# Computed band gap, electron affinity and ionisation energy for a set of films that contain aluminium

For each of the 9 films that contain aluminium below, the band gap, electron affinity and ionisation energy were calculated with r2SCAN, using GPAW. Before these calculations, the structures had been relaxed using PBE.

```
crystal           crystal structure                    film  band gap (eV)  electron affinity (eV)  ionisation energy (eV)
Al2Ga2InAs5(010)                 Cm                   6.2 Å           0.66                    4.74                     5.4
GaAlP2(11-20)                  P3m1                   5.8 Å           1.44                    4.54                     6.0
GaAlAs2(11-20)                  R3m                   8.1 Å           1.43                    4.04                     5.5
Ga3AlN4(010)                     Cm                   4.8 Å           1.78                    3.98                     5.8
AlGaSbP(11-20)                    –  8 Å, Sb at the surface           1.47                    3.83                     5.3
AlP(11-20)                 wurtzite                   3.9 Å           2.56                    3.66                     6.2
AlAs(110)               zinc blende                   4.1 Å           2.28                    3.64                     5.9
AlGa2N3(010)                   Imm2                  19.1 Å           2.52                    3.61                     6.1
AlGaAsN(11-20)                 P3m1                   3.6 Å           2.62                    3.12                     5.7
```

On the whole, the band gap tends to be smaller where the electron affinity is larger. Compare GaAlP2(11-20) and GaAlAs2(11-20): the electron affinity is larger for GaAlP2(11-20) (4.54 eV as opposed to 4.04 eV), yet the band gap of GaAlP2(11-20) is larger, at 1.44 eV against 1.43 eV. The 3 crystals that contain nitrogen have a mean electron affinity of 3.57 eV. For the remainder the mean is 4.08 eV.